# Crystals of space group P6_3mc: calculated Young's modulus and Debye temperature

This table reports calculated Young's modulus and Debye temperature for 6 crystals of space group P6_3mc. The calculations used LDA in SIESTA 5.4.2.

```
crystal	Young's modulus (GPa)	elastic Debye temperature (K)
CuTeCN	34	209
MgHgS2	43	204
NaLi2Sb	49	303
ZnHgS2	58	222
SiSn	99	327
SiC	452	1164
```

Crystals with a higher Debye temperature tend to have a higher Young's modulus. Comparing CuTeCN with MgHgS2 gives a counterexample. The Debye temperature of CuTeCN (209 K) exceeds that of MgHgS2 (204 K), while the Young's modulus of CuTeCN (34 GPa) is lower than that of MgHgS2 (43 GPa). With 452 GPa, SiC shows the highest Young's modulus of the crystals listed, whereas CuTeCN shows the lowest Young's modulus, 34 GPa.